## Calculated band gaps for crystals that contain mercury

Calculated values only: band gaps of 10 crystals that contain mercury, obtained with VASP at the mBJ level. The crystal structures were relaxed beforehand with PBEsol. Mean atomic mass follows from the chemical formula alone and is given for comparison.

| crystal | structure | mean atomic mass (u) | band gap (eV) |
|---|---|---|---|
| HgAl2Se4 | I-4 | 81 | 2.36 |
| ZnHgSe2 | P3m1 | 106 | 1.02 |
| MgHgO2 | P-4m2 | 64 | 1.25 |
| GaInHgTe4 | Ama2 | 128 | 0.40 |
| Zn3Hg2SeS4 | Imm2 | 80 | 1.72 |
| Zn2HgTe3 | P3m1 | 119 | 1.21 |
| Lu2HgS4 | spinel | 97 | 1.55 |
| HfHgO3 | R32 | 85 | 1.53 |
| Cd2Hg2Te2SeS | Pmm2 | 124 | 0.76 |
| Hg2TeS | P3m1 | 140 | 0.00 |

Between Hg2TeS (0.00 eV) and HgAl2Se4 (2.36 eV) lies the whole spread of band gap in this table. The mean atomic mass mostly runs against the band gap here, with some exceptions. HgAl2Se4 and MgHgO2 go against this: HgAl2Se4 has the larger band gap (2.36 eV against 1.25 eV), yet its mean atomic mass is higher, 81 u against 64 u. Averaged over the 4 crystals that contain tellurium, the band gap is 0.59 eV, against 1.57 eV for the rest.